In VASP, with PBEsol, the minimum optical phonon frequency, maximum zone-centre phonon frequency without LO shift and formation energy were calculated for 18 crystals of two elements, and the table reports the results.

| crystal | structure | min. optical phonon at Γ (cm⁻¹) | max. phonon at Γ, no LO shift (cm⁻¹) | formation energy (eV/atom) |
|---|---|---|---|---|
| LaAl6 | Pm-3m | -100 | 587 | 0.615 |
| Te8Se | C2 | 31 | 158 | -0.005 |
| Ga3Sn | Cm | 49 | 226 | 0.041 |
| Al2Cd | Immm | 88 | 245 | 0.121 |
| Cr3Sn | Pm-3n | 94 | 300 | 0.216 |
| TaSb2 | C2/m | 94 | 230 | -0.197 |
| TaMo3 | Pm-3n | 98 | 257 | 0.078 |
| Co3Pd | Cu3Au type | 104 | 243 | 0.077 |
| Co2Ir | CdI2 type | 111 | 298 | 0.088 |
| NbAl12 | Im-3 | 123 | 333 | -0.078 |
| In2Pd | antifluorite | 131 | 154 | -0.407 |
| Ta2Ni | antifluorite | 160 | 207 | 0.350 |
| V3S2 | R32 | 176 | 458 | -0.596 |
| Nb2Mo | CdI2 type | 176 | 211 | -0.078 |
| NaP | P4/mmm | 178 | 285 | -0.074 |
| MgO | Pm-3n | 187 | 686 | -2.625 |
| Pd2Si | antifluorite | 193 | 328 | -0.661 |
| P3N5 | Imm2 | 250 | 1164 | -0.424 |

The highest formation energy in the table belongs to LaAl6 (0.615 eV/atom), the lowest to MgO (-2.625 eV/atom). Crystals with a higher formation energy mostly have a lower minimum optical phonon frequency. The tendency does not hold for Ta2Ni and Te8Se. Of the two, Ta2Ni has the higher formation energy (0.350 eV/atom against -0.005 eV/atom), while its minimum optical phonon frequency is higher: 160 cm⁻¹ against 31 cm⁻¹.

For reading the table: a negative phonon frequency represents an imaginary one. The presence of such a frequency means the structure is not stable in this form.